Values of transverse speed of sound, elastic constant C13 and elastic constant C11 calculated for crystals that contain hafnium

Listed below are the transverse speed of sound, elastic constant C13 and elastic constant C11 of 8 crystals that contain hafnium, as calculated with PBEsol using the unnamed plane-wave code.

```
crystal,transverse speed of sound (km/s),C13 (GPa),C11 (GPa)
LiHf2 (I4/mmm),1.746,40.73,147.6
HfZn3Al3 (R-3m),2.979,41.12,194.3
Sr2HfTiO6 (P4/mmm),4.101,87.24,319.2
ZrHfCO (P4/mmm),3.607,88.45,393.2
HfTaC2 (P4/nmm),3.992,109.86,566.4
ZrHf2NbN4 (I-4m2),3.853,112.37,645.5
Hf4TiN5 (I4/mmm),3.762,115.53,512.3
Hf2WC3 (I4/mmm),3.785,117.19,517.4
```

The elastic constants C11 and elastic constants C13 in the table are broadly correlated: crystals with a higher elastic constant C11 mostly show a higher elastic constant C13. This trend is not followed by HfTaC2 and Hf4TiN5. For HfTaC2, the elastic constant C11 is 566.4 GPa and the elastic constant C13 is 109.86 GPa, while for Hf4TiN5 they are 512.3 GPa and 115.53 GPa. Thus the elastic constant C11 of HfTaC2 is higher, but its elastic constant C13 is lower. The tendency is also not followed by ZrHf2NbN4 and Hf2WC3. A higher elastic constant C11 is computed for ZrHf2NbN4 (645.5 GPa) than for Hf2WC3 (517.4 GPa), whereas the elastic constant C13 of ZrHf2NbN4, 112.37 GPa, is lower than that of Hf2WC3, 117.19 GPa. With 645.5 GPa, ZrHf2NbN4 has the highest elastic constant C11 of all crystals in the table, whereas the elastic constant C11 of LiHf2 is lowest, at 147.6 GPa.